# Crystals of space group P6_3/mmc: volume per atom and density of states at the Fermi level

Below, 6 crystals of space group P6_3/mmc are listed together with their volume per atom and density of states at the Fermi level. All values were computed in the unnamed code with LDA.

| crystal | volume per atom (Å³) | DOS at the Fermi level (states/eV per atom) |
|---|---|---|
| Ni | 10.043 | 1.8 |
| VC | 10.052 | 0.7 |
| Mn3Pt | 11.225 | 0.5 |
| Cu | 10.894 | 0.3 |
| Au | 16.572 | 0.3 |
| Ag | 16.012 | 0.3 |

No crystal in the table exceeds the volume per atom of Au (16.572 Å³), and none falls below that of Ni (10.043 Å³). A larger volume per atom is, for most entries, accompanied by a lower density of states at the Fermi level.

Mn3Pt and Cu run counter to this tendency. With 11.225 Å³, Mn3Pt has a larger volume per atom than Cu with 10.894 Å³, but a higher density of states at the Fermi level: 0.5 states/eV per atom compared with 0.3 states/eV per atom. Ni and VC have nearly the same volume per atom (10.043 Å³ and 10.052 Å³) but clearly different densities of states at the Fermi level (1.8 states/eV per atom and 0.7 states/eV per atom).